This section reports mean nearest-neighbour distance, Young's modulus, elastic constant C44 and Debye temperature of 12 crystals of space group P6/mmm, computed with PET-OMat-S in UPET.

```
crystal   mean nearest-neighbour distance (Å)  Young's modulus (GPa)  C44 (GPa)  elastic Debye temperature (K)
LaAg2                                  2.9876                  37.80       16.4                          151.9
Li2Ag                                  2.6611                  35.43        9.1                          236.6
ScPt5                                  2.7217                 183.28       66.2                          266.2
CaTiGa4                                2.6961                  79.56       50.2                          299.6
FeNiSn2                                2.6515                 121.49       47.9                          304.5
LaFe3Sn2                               2.7603                 119.06       44.4                          305.2
HfMn6Ga6                               2.5638                 160.78       63.5                          378.7
YMn2Al3                                2.6467                 136.34       57.6                          443.7
ZrCo3P2                                2.3613                 204.94       57.9                          467.4
WO3                                    1.9308                 272.06       58.1                          558.7
TiFe6Si6                               2.3990                 230.81      113.8                          567.6
ZrCo6Si6                               2.3722                 309.41      108.5                          629.9
```

The highest Debye temperature in the table belongs to ZrCo6Si6 (629.9 K), the lowest to LaAg2 (151.9 K). A higher Young's modulus mostly goes with a higher Debye temperature in this set. A counterexample is ScPt5 against LaFe3Sn2: its Young's modulus is higher (183.28 GPa against 119.06 GPa), but its Debye temperature of 266.2 K is lower than the 305.2 K of LaFe3Sn2.